We start from a table of 10 crystals of two elements. The columns give the Young's modulus and elastic constant C44, which were obtained from vdW-DF calculations run in SIESTA 5.4.2.

```
crystal               Young's modulus (GPa)  C44 (GPa)
LiMg (P4/mmm)                          40.3      31.90
LiMg (CsCl type)                       44.0      32.28
LiAg (CsCl type)                       50.9      33.72
Mg2Si (antifluorite)                  106.0      44.88
ZnCu (CsCl type)                       83.5      64.72
ZnO (zinc blende)                     131.8      75.76
OsS2 (Pa-3)                           298.6     100.56
Si3N4 (P6_3/m)                        308.4     103.89
TaCo3 (Cu3Au type)                    309.8     155.19
Co3Mo (Cu3Au type)                    328.8     159.49
```

The highest Young's modulus in the table belongs to Co3Mo (328.8 GPa). The lowest belongs to LiMg (P4/mmm) (40.3 GPa). As a rule, elastic constant C44 and Young's modulus move together in this table. A higher elastic constant C44 tends to come with a higher Young's modulus, though not in every case.

Compare ZnCu and Mg2Si. ZnCu has the higher elastic constant C44, 64.72 GPa against 44.88 GPa. But its Young's modulus, 83.5 GPa, is lower than the 106.0 GPa of Mg2Si. Among the crystals, 3 contain lithium. Their Young's modulus averages 45.1 GPa, and that of the other crystals averages 223.8 GPa.